For 11 crystals of space group Pm, the table gives the volume per atom, density and formation energy as calculated in the unnamed code at the PBE level. Unlike the other columns, the mean atomic mass is fixed by the formula alone.

| crystal | mean atomic mass (u) | volume per atom (Å³) | density (g/cm³) | formation energy (eV/atom) |
|---|---|---|---|---|
| Be2Al3GaO8 | 21.19 | 10.84 | 3.245 | −2.668 |
| ScAl2InN4 | 33.72 | 12.73 | 4.399 | −0.997 |
| CoNiPt2Si4 | 77.52 | 13.66 | 9.426 | −0.617 |
| NiRuSiGe | 65.12 | 13.74 | 7.868 | −0.437 |
| NiPdIr2Si4 | 82.74 | 14.25 | 9.639 | −0.610 |
| NiPt7Si7Ge | 105.84 | 15.20 | 11.566 | −0.617 |
| MgZnCd2SO3 | 49.32 | 17.08 | 4.794 | −1.238 |
| Zr3TiAl3Sn | 65.15 | 19.35 | 5.591 | −0.407 |
| Ga4In4As7P | 80.85 | 26.14 | 5.136 | −0.279 |
| AlIn5Sb4N2 | 93.01 | 27.18 | 5.683 | 0.129 |
| AlGaInTe2S2 | 75.84 | 28.31 | 4.448 | −0.398 |

There is a tendency for the formation energy to be higher when the volume per atom is larger. MgZnCd2SO3 and NiRuSiGe run counter to this tendency. The volume per atom of MgZnCd2SO3 (17.08 Å³) exceeds that of NiRuSiGe (13.74 Å³), whereas the formation energy of MgZnCd2SO3 (−1.238 eV/atom) is lower than that of NiRuSiGe (−0.437 eV/atom). For the 4 entries that contain indium, the mean volume per atom comes to 23.59 Å³. The other entries average 14.87 Å³.

Volumes calculated with PBE are usually a little larger than measured ones. The densities are therefore slightly too low. Whether all of these crystals can be made is not shown by such calculations. Some exist only on paper.